Using UPET at the PET-OMat-S level, we have calculated the mean nearest-neighbour distance, minimum optical phonon frequency and elastic constant C44 of 14 crystals of space group P4/mbm, and the table below sets them side by side.

<table>
<tr><th>crystal</th><th>mean nearest-neighbour distance (Å)</th><th>min. optical phonon at Γ (cm⁻¹)</th><th>C44 (GPa)</th></tr>
<tr><td>ReMoO6</td><td>1.8935</td><td>-119</td><td>65</td></tr>
<tr><td>Zr2CrB2</td><td>2.2424</td><td>111</td><td>138</td></tr>
<tr><td>Ti2PdSi2</td><td>2.4648</td><td>93</td><td>109</td></tr>
<tr><td>Ti2IrSi2</td><td>2.4726</td><td>77</td><td>110</td></tr>
<tr><td>TiTa2Si2</td><td>2.5247</td><td>97</td><td>138</td></tr>
<tr><td>Zr2WSi2</td><td>2.5697</td><td>104</td><td>128</td></tr>
<tr><td>Li3Ge2</td><td>2.6404</td><td>67</td><td>22</td></tr>
<tr><td>Ga5Mo2</td><td>2.6870</td><td>25</td><td>45</td></tr>
<tr><td>Hf3Ga2</td><td>2.6965</td><td>80</td><td>98</td></tr>
<tr><td>Lu2AgGe2</td><td>2.7179</td><td>33</td><td>66</td></tr>
<tr><td>Ga3Ge2</td><td>2.7232</td><td>40</td><td>19</td></tr>
<tr><td>Lu2Pd2Si</td><td>2.7368</td><td>19</td><td>44</td></tr>
<tr><td>Lu2Pd2Sn</td><td>2.8520</td><td>53</td><td>47</td></tr>
<tr><td>Pr2SnPb2</td><td>3.1653</td><td>40</td><td>27</td></tr>
</table>

With 65 GPa and 66 GPa, ReMoO6 and Lu2AgGe2 hardly differ in elastic constant C44, and yet the minimum optical phonon frequency of ReMoO6, -119 cm⁻¹, is clearly distinct from that of Lu2AgGe2, 33 cm⁻¹. We can see a general tendency here: where the elastic constant C44 is higher, the minimum optical phonon frequency is mostly higher as well.

Looking closely, ReMoO6 and Li3Ge2 do not fit the pattern. The elastic constant C44 is 65 GPa for ReMoO6 and 22 GPa for Li3Ge2, while the minimum optical phonon frequency is -119 cm⁻¹ for ReMoO6 and 67 cm⁻¹ for Li3Ge2, so the minimum optical phonon frequency of ReMoO6 is lower. A further exception appears when we compare Lu2Pd2Si with Ga3Ge2. Although Lu2Pd2Si has a higher elastic constant C44 than Ga3Ge2, 44 GPa as opposed to 19 GPa, its minimum optical phonon frequency is lower, at 19 cm⁻¹ compared with 40 cm⁻¹. Among the crystals, 3 contain titanium. Their elastic constant C44 averages 119 GPa, and that of the others averages 64 GPa. In the table of phonon frequencies, a negative entry should be read as an imaginary frequency, and an imaginary frequency tells us that the structure is not stable in this form.